# Table of longitudinal speed of sound, density and Poisson's ratio for crystals of two elements

10 crystals of two elements. Columns: longitudinal speed of sound, density and Poisson's ratio. Values calculated with PBE, run in VASP. Mean atomic mass: taken from the formula, not computed.

<table>
<tr><th>crystal</th><th>structure</th><th>longitudinal speed of sound (km/s)</th><th>density (g/cm³)</th><th>mean atomic mass (u)</th><th>Poisson's ratio</th></tr>
<tr><td>TiMo</td><td>Cmmm</td><td>5.59</td><td>7.49</td><td>72</td><td>0.3864</td></tr>
<tr><td>AgW3</td><td>P2/m</td><td>4.46</td><td>16.64</td><td>165</td><td>0.3605</td></tr>
<tr><td>CuI</td><td>wurtzite</td><td>3.24</td><td>5.62</td><td>95</td><td>0.3305</td></tr>
<tr><td>CoPd3</td><td>Cu3Au type</td><td>4.85</td><td>10.89</td><td>95</td><td>0.3292</td></tr>
<tr><td>NbW3</td><td>Fm-3m</td><td>5.15</td><td>16.19</td><td>161</td><td>0.3086</td></tr>
<tr><td>TiO2</td><td>P4_2/mnm</td><td>9.23</td><td>4.14</td><td>27</td><td>0.2763</td></tr>
<tr><td>BaTe</td><td>rock salt</td><td>3.20</td><td>4.99</td><td>132</td><td>0.2552</td></tr>
<tr><td>NbP</td><td>WC type</td><td>7.24</td><td>6.42</td><td>62</td><td>0.2459</td></tr>
<tr><td>Si7Pb</td><td>I-42m</td><td>6.18</td><td>3.74</td><td>50</td><td>0.2241</td></tr>
<tr><td>FeSi2</td><td>P4/mmm</td><td>8.38</td><td>4.95</td><td>37</td><td>0.2238</td></tr>
</table>

TiMo has the highest Poisson's ratio in the table, 0.3864. FeSi2 has the lowest, 0.2238. Crystals with a higher Poisson's ratio mostly have a higher density as well. TiMo vs NbW3: the Poisson's ratio of TiMo is higher (0.3864 vs 0.3086), its density lower (7.49 g/cm³ vs 16.19 g/cm³). Contrary to the trend. TiO2 against NbP is a further case. The Poisson's ratio of TiO2 is higher (0.2763 against 0.2459), while its density, at 4.14 g/cm³, is lower than the 6.42 g/cm³ found for NbP.